# Table of density, maximum zone-centre phonon frequency without LO shift and longitudinal speed of sound for crystals of space group Imm2

The table lists the density, maximum zone-centre phonon frequency without LO shift and longitudinal speed of sound of 11 crystals of space group Imm2, calculated with PET-OMat-S in UPET 0.3.1. The mean atomic mass is taken from the formula rather than from the calculations.

```
crystal	mean atomic mass (u)	density (g/cm³)	max. phonon at Γ, no LO shift (cm⁻¹)	longitudinal speed of sound (km/s)
CoCuRu	74.5	10.2	258.1	5.3
ZrHf2Ti2N5	61.4	9.3	547.6	6.9
Eu2MnCrBi4	155.8	8.9	163.4	2.7
VMoN2	43.7	7.7	639.9	9.1
Au2GeTe3	141.6	7.5	186.6	2.9
Ti3MoN2	44.6	5.9	633.4	6.9
Mn2HgTe3	115.5	5.7	179.9	3.0
Zn3Te2Se	88.4	5.3	197.4	3.8
AlGaInSb3	96.1	5.0	306.2	3.8
Ti3TaAl8	45.0	4.7	351.6	6.7
LaYAl2Si2	56.3	4.3	442.7	5.8
```

VMoN2 has the highest longitudinal speed of sound, 9.1 km/s, while Eu2MnCrBi4 has the lowest, 2.7 km/s. Where the maximum zone-centre phonon frequency without LO shift is higher, the longitudinal speed of sound is mostly higher too.

The tendency does not hold for Au2GeTe3 and Mn2HgTe3. Although the maximum zone-centre phonon frequency without LO shift of Au2GeTe3, 186.6 cm⁻¹, is higher than that of Mn2HgTe3, 179.9 cm⁻¹, its longitudinal speed of sound of 2.9 km/s is lower than the 3.0 km/s of Mn2HgTe3. The 3 crystals that contain nitrogen have a mean longitudinal speed of sound of 7.6 km/s, the others one of 4.2 km/s.